The table below lists the volume per atom, Young's modulus and Debye temperature of 15 crystals that contain scandium, all calculated with PBEsol in VASP 6.6.1.

| crystal | structure | volume per atom (Å³) | Young's modulus (GPa) | elastic Debye temperature (K) |
|---|---|---|---|---|
| ScAlSb2 | P4/mmm | 24.232 | 64.44 | 243.7 |
| Y3ScAg4 | Im-3m | 22.084 | 77.99 | 243.5 |
| Sc3PbS4 | Pm-3m | 19.367 | 121.49 | 379.6 |
| ScCu2IN2 | P-6m2 | 14.098 | 116.51 | 361.4 |
| LaScO3 | cubic perovskite | 13.078 | 243.46 | 568.4 |
| YScInN3 | Pmmm | 12.741 | 283.49 | 601.1 |
| ScIn2N3 | P-3m1 | 12.106 | 276.35 | 561.4 |
| ScInN2 | C2/m | 11.919 | 288.29 | 606.9 |
| ScGaCu2O4 | P-6m2 | 11.792 | 135.07 | 448.0 |
| YScAlInN4 | P2/m | 11.556 | 281.70 | 633.6 |
| Sc4InN5 | I4/mmm | 11.493 | 349.27 | 761.8 |
| ScGa2In3N6 | C2/m | 11.328 | 265.45 | 550.6 |
| YScGa2O6 | R3 | 11.235 | 192.21 | 543.4 |
| Sc2AlInO6 | R3 | 10.998 | 214.08 | 608.8 |
| ScCN2F | Cmcm | 10.349 | 112.02 | 555.8 |

- Next, compare Debye temperature and Young's modulus. In this table, a higher Debye temperature usually goes along with a higher Young's modulus.
- Looking closely, Sc2AlInO6 and ScIn2N3 do not fit the pattern. The Debye temperature is 608.8 K for Sc2AlInO6 and 561.4 K for ScIn2N3, while the Young's modulus is 214.08 GPa for Sc2AlInO6 and 276.35 GPa for ScIn2N3, so the Young's modulus of Sc2AlInO6 is lower.
- Likewise, comparing ScCN2F and ScGaCu2O4 shows that the tendency does not always hold. The Debye temperature is higher for ScCN2F (555.8 K) than for ScGaCu2O4 (448.0 K), but the Young's modulus is lower for ScCN2F (112.02 GPa) than for ScGaCu2O4 (135.07 GPa).
- Looking down the column, Sc4InN5 has the highest Debye temperature in the table (761.8 K), while Y3ScAg4 has the lowest (243.5 K).
- Here is another way to group the data. Taking only the 7 crystals that contain indium, the mean Debye temperature is 617.7 K. All the others give 418.0 K.
- Look at ScIn2N3 next to ScCN2F. Both have about the same Debye temperature (561.4 K against 555.8 K), but the Young's modulus is 276.35 GPa for ScIn2N3 and 112.02 GPa for ScCN2F.